The table gives Young's modulus, elastic constant C44 and maximum zone-centre phonon frequency without LO shift for 16 crystals of two elements, calculated with PBE in the unnamed plane-wave code.

| crystal | structure | Young's modulus (GPa) | C44 (GPa) | max. phonon at Γ, no LO shift (cm⁻¹) |
|---|---|---|---|---|
| CdTe | wurtzite | 35 | 11.0 | 134 |
| KF | rock salt | 42 | 13.7 | 165 |
| NbRh3 | Cu3Au type | 371 | 180.7 | 209 |
| BaF2 | fluorite | 63 | 23.2 | 230 |
| Fe3Sn | Fm-3m | 106 | 90.8 | 242 |
| AlSb | zinc blende | 73 | 36.6 | 304 |
| Ta6Cr7 | R-3m | 208 | 74.1 | 347 |
| Hf3Ru2 | P6_3/m | 91 | 33.0 | 362 |
| MgO | rock salt | 279 | 141.3 | 365 |
| MnSi2 | I4/mcm | 285 | 95.1 | 410 |
| CoSi | P2_13 | 296 | 120.5 | 421 |
| Al2Pt | I4/mmm | 122 | 91.8 | 424 |
| Si9C | I-4m2 | 163 | 79.7 | 555 |
| VO2 | rutile | 300 | 126.8 | 660 |
| GeO2 | P4_12_12 | 51 | 42.0 | 893 |
| Si3N4 | P6_3/m | 307 | 99.7 | 1027 |

As a rule, though with exceptions, a crystal with a higher Young's modulus here also has a higher elastic constant C44. One exception: Si3N4 has a higher Young's modulus than MgO, 307 GPa against 279 GPa, but a lower elastic constant C44, 99.7 GPa against 141.3 GPa.

Mean Young's modulus: 263 GPa for the 4 crystals that contain silicon, 145 GPa for the rest. At the top of the range in Young's modulus stands NbRh3, with 371 GPa. At the bottom stands CdTe, with 35 GPa.